### Comparing maximum atomic spin moments in crystals of the Cu3Au type

Using SIESTA with AM05, the maximum atomic spin moments were calculated for 6 crystals of the Cu3Au type. The table below shows what came out. Before these calculations, the crystal structures had been relaxed with PBE. The mean atomic mass is not a result of the calculations. It follows directly from the chemical formula.

```
crystal,max. spin moment of an atom (μB),mean atomic mass (u)
Co3Cu,1.7,60.1
CoPd3,2.1,94.5
Ni3Pd,0.7,70.6
CoCu3,1.4,62.4
NiPt3,0.8,161.0
VPd3,1.5,92.6
```

Among these crystals, the maximum atomic spin moment is largest for CoPd3, where it reaches 2.1 μB. It is smallest for Ni3Pd, at 0.7 μB. In this table, the mean atomic mass and the maximum atomic spin moment do not seem to be related in any clear way. We can split the table into two groups. The 3 crystals that contain cobalt have an average maximum atomic spin moment of 1.7 μB, and the other crystals average 1.0 μB.